Computed bulk modulus and shear modulus for crystals that contain beryllium

Computed with PBE (unnamed code): bulk modulus and shear modulus for 9 crystals that contain beryllium. Whether every crystal here can actually be made is not something these calculations tell you. Some are purely hypothetical.

| crystal | structure | bulk modulus (GPa) | shear modulus (GPa) |
|---|---|---|---|
| ZnBe3Te3S | R3m | 58.7 | 37.5 |
| Be3CdTe2S2 | R3m | 60.2 | 31.9 |
| ZnBe3Te2SeS | Cm | 62.7 | 39.7 |
| Be3HgSeS3 | P3m1 | 72.5 | 41.5 |
| TaBe12 | I4/mmm | 137.8 | 143.6 |
| Be3PbO4 | P-62c | 138.1 | 66.0 |
| Be2AlGa3O8 | Pm | 146.1 | 53.5 |
| Be3HgO4 | I-42m | 163.9 | 75.3 |
| ZnBe3O4 | Amm2 | 167.9 | 80.4 |

ZnBe3O4 tops the table in bulk modulus with 167.9 GPa, while ZnBe3Te3S sits at the bottom with 58.7 GPa. A higher shear modulus usually goes with a higher bulk modulus. TaBe12 and Be2AlGa3O8 go against this: TaBe12 has the higher shear modulus (143.6 GPa vs 53.5 GPa), yet its bulk modulus is lower (137.8 GPa vs 146.1 GPa). Split the table: the 4 crystals that contain sulfur average 63.5 GPa in bulk modulus, the others 150.8 GPa.